# Band gaps: crystals that contain sulfur

We calculated the band gaps of 7 crystals that contain sulfur with SG4, using VASP. The table collects the results. All structures were first relaxed with r2SCAN. The calculations here then started from them. Mean atomic mass is given for reference. It is determined by the formula, not computed.

| crystal | structure | band gap (eV) | mean atomic mass (u) |
|---|---|---|---|
| Ca2SF2 | P-3m1 | 3.66 | 30.04 |
| Li3TaSe3S | R3m | 2.75 | 58.84 |
| Ba3P2S8 | P-3m1 | 2.00 | 56.19 |
| Ba3As2S8 | P-3m1 | 1.20 | 62.95 |
| InBiS2 | P2_1/m | 0.00 | 96.98 |
| NbS | NiAs type | 0.00 | 62.48 |
| In4CdSb4S | R3m | 0.00 | 109.08 |

Crystals with a larger band gap mostly have a lower mean atomic mass. Li3TaSe3S and Ba3P2S8 go against this. Li3TaSe3S has the larger band gap, 2.75 eV to 2.00 eV, while its mean atomic mass of 58.84 u is higher than the 56.19 u of Ba3P2S8.